For each of 12 point defects in crystals that contain manganese, the table gives the maximum atomic spin moment, defect formation energy, density of states near the Fermi level and outward shift of the neighbours as calculated with PBEsol in the unnamed plane-wave code.

```
crystal      crystal structure                                                 defect  max. spin moment of an atom (μB)  defect formation energy (eV)  DOS within 0.4 eV of the Fermi level (states/eV per atom)  mean outward shift of neighbours (Å)
MnInO3                P6_3/mmc                           Mn vacancy, cell of 29 atoms                             2.914                          2.85                                                       0.12                                  0.29
MnCrO4                    Cmmm                           Mn vacancy, cell of 23 atoms                             2.142                          6.26                                                       0.39                                  0.21
MnFeP2                  Pmn2_1                     P-on-Mn antisite, cell of 32 atoms                             0.658                          3.45                                                       0.57                                  0.10
MnGaPt                P6_3/mmc                    Mn-on-Ga antisite, cell of 36 atoms                             3.365                          1.66                                                       0.60                                  0.01
MnPt5P                  P4/mmm                           Mn vacancy, cell of 27 atoms                             3.868                          2.25                                                       0.59                                 -0.01
Ta2V3Mn                   R-3m                    Mn-on-Ta antisite, cell of 24 atoms                             2.484                          1.64                                                       0.74                                 -0.01
MnNi9Pt2                  Cmmm             Ni vacancy (site 1 of 4), cell of 23 atoms                             3.209                          1.59                                                       1.36                                 -0.02
MnCuSb                   I-4m2                    Mn-on-Sb antisite, cell of 24 atoms                             3.793                          2.07                                                       0.47                                 -0.03
MnPd2                     Pnma             Pd vacancy (site 1 of 2), cell of 23 atoms                             3.827                          1.62                                                       0.52                                 -0.04
LiMnPd2                Heusler                           Li vacancy, cell of 31 atoms                             3.777                          1.78                                                       0.34                                 -0.04
MnPt8                   I4/mmm  Pt vacancy (next to 2 Mn and 10 Pt), cell of 26 atoms                             3.617                          1.00                                                       1.12                                 -0.06
CaMn2Si4O12                 C2              O vacancy (site 2 of 6), cell of 37 atoms                             3.142                          5.64                                                       0.07                                 -0.22
```

Where the defect formation energy is higher, the density of states near the Fermi level is mostly lower. An exception to this is the P-on-Mn antisite in MnFeP2. Its defect formation energy (3.45 eV) is higher than that of the Li vacancy in LiMnPd2 (1.78 eV), yet its density of states near the Fermi level (0.57 states/eV per atom) is higher than the 0.34 states/eV per atom of the Li vacancy in LiMnPd2. For the crystals that contain platinum, 4 in all, the mean density of states near the Fermi level comes to 0.92 states/eV per atom, against 0.40 states/eV per atom for the remaining ones.

The defects are neutral, and their energies are for atoms exchanged with the pure elements.